## Table of density of states near the Fermi level and maximum atomic spin moment for crystals that contain platinum

The table below lists 10 crystals that contain platinum with their density of states near the Fermi level and maximum atomic spin moment, all calculated with PW91 in FLEUR MaX-R8.1. For the structures, we relied on a prior relaxation with PBEsol.

```
crystal             DOS within 0.2 eV of the Fermi level (states/eV per atom)  max. spin moment of an atom (μB)
Co3Cu4Pt (P3m1)                                                          0.61                              1.68
Fe2CoNi4Pt (Pmmm)                                                        0.62                              2.85
Fe2CoNi3Pt2 (Pmm2)                                                       0.63                              2.95
Fe6CoPt (P4/mmm)                                                         0.64                              2.72
MnFeNi3Pt3 (P4mm)                                                        0.76                              3.38
MnFe2Ni2Pt3 (Pmmm)                                                       0.84                              3.31
Co2NiPt (Cmmm)                                                           1.07                              1.73
Fe2CoPt2Ru3 (Pmm2)                                                       1.16                              2.68
CoCuPt (P6_3/mmc)                                                        1.24                              1.89
MnNi3PdPt3 (P4mm)                                                        1.29                              3.14
```

The largest maximum atomic spin moment in the table belongs to MnFeNi3Pt3 (3.38 μB), and the smallest to Co3Cu4Pt (1.68 μB). We see no clear link between the density of states near the Fermi level and the maximum atomic spin moment for these crystals. On average, the maximum atomic spin moment is 3.28 μB for the 3 crystals that contain manganese and 2.36 μB for all others. Co3Cu4Pt and Fe2CoNi4Pt have nearly the same density of states near the Fermi level (0.61 states/eV per atom and 0.62 states/eV per atom), but clearly different maximum atomic spin moments: 1.68 μB for Co3Cu4Pt and 2.85 μB for Fe2CoNi4Pt.